## Crystals of four elements compared by bulk modulus, Poisson's ratio and density

The table lists the bulk modulus, Poisson's ratio and density of 9 crystals of four elements, calculated with PBEsol in VASP.

| crystal | structure | bulk modulus (GPa) | Poisson's ratio | density (g/cm³) |
|---|---|---|---|---|
| Rb2TaNbO6 | P4/mmm | 194.29 | 0.2304 | 6.9 |
| InB2Sb2As | Imm2 | 83.88 | 0.2319 | 6.1 |
| NbAg3Te3S | R3m | 26.51 | 0.2806 | 5.8 |
| AlGa2InSb4 | R3m | 49.24 | 0.2721 | 5.3 |
| Al2GaIn3Sb6 | P31m | 46.51 | 0.2823 | 5.2 |
| Mg3Zn2CdTe6 | Cm | 41.20 | 0.3393 | 4.7 |
| CsRbSnBr6 | F-43m | 12.02 | 0.2712 | 4.4 |
| Mg3CdTe3Se | Pmm2 | 39.91 | 0.3565 | 4.2 |
| SrMg2AlIn | I4mm | 40.21 | 0.3638 | 3.5 |

Crystals with a higher density mostly have a lower Poisson's ratio. One exception: NbAg3Te3S has a higher density than CsRbSnBr6 (5.8 g/cm³ against 4.4 g/cm³), while its Poisson's ratio is higher (0.2806 against 0.2712).

The calculations say nothing about whether all of these crystals can be made. Some have been described only on paper.